Table of formation energy, density of states near the Fermi level, maximum zone-centre phonon frequency without LO shift and minimum optical phonon frequency for crystals that contain tin

Below you find the formation energy, density of states near the Fermi level, maximum zone-centre phonon frequency without LO shift and minimum optical phonon frequency of 7 crystals that contain tin. None of these values were measured. They were calculated with PBEsol in VASP.

\begin{tabular}{lrrrrr}
\hline
crystal & structure & formation energy (eV/atom) & DOS within 0.2 eV of the Fermi level (states/eV per atom) & max. phonon at Γ, no LO shift (cm⁻¹) & min. optical phonon at Γ (cm⁻¹) \\
\hline
CuAu2Sn & Heusler & -0.0107 & 0.3 & 129.14 & 79.92 \\
InAuSn & I4/mmm & -0.0966 & 0.4 & 158.35 & 11.05 \\
CrSn2 & P6\_422 & 0.3370 & 0.7 & 189.65 & 44.38 \\
CuPdSn2 & P-3m1 & -0.3120 & 0.3 & 220.75 & 118.97 \\
CoCuSnBi & P3m1 & 0.0323 & 0.6 & 226.94 & 114.55 \\
ZnNiSn2 & P-3m1 & -0.1930 & 0.4 & 234.81 & 119.96 \\
LiAlPtSn & F-43m & -0.5552 & 0.2 & 335.05 & 118.49 \\
\hline
\end{tabular}

The density of states near the Fermi level is highest for CrSn2. Its value is 0.7 states/eV per atom. The density of states near the Fermi level is lowest for LiAlPtSn. Its value is 0.2 states/eV per atom. Now compare the density of states near the Fermi level with the formation energy. Crystals with a higher density of states near the Fermi level mostly have a higher formation energy as well. This is a tendency, not a strict rule. Here is one exception. The density of states near the Fermi level of ZnNiSn2 is 0.4 states/eV per atom, and that of CuAu2Sn is 0.3 states/eV per atom. So ZnNiSn2 has the higher density of states near the Fermi level. But the formation energy of ZnNiSn2 is lower: -0.1930 eV/atom, compared with -0.0107 eV/atom for CuAu2Sn.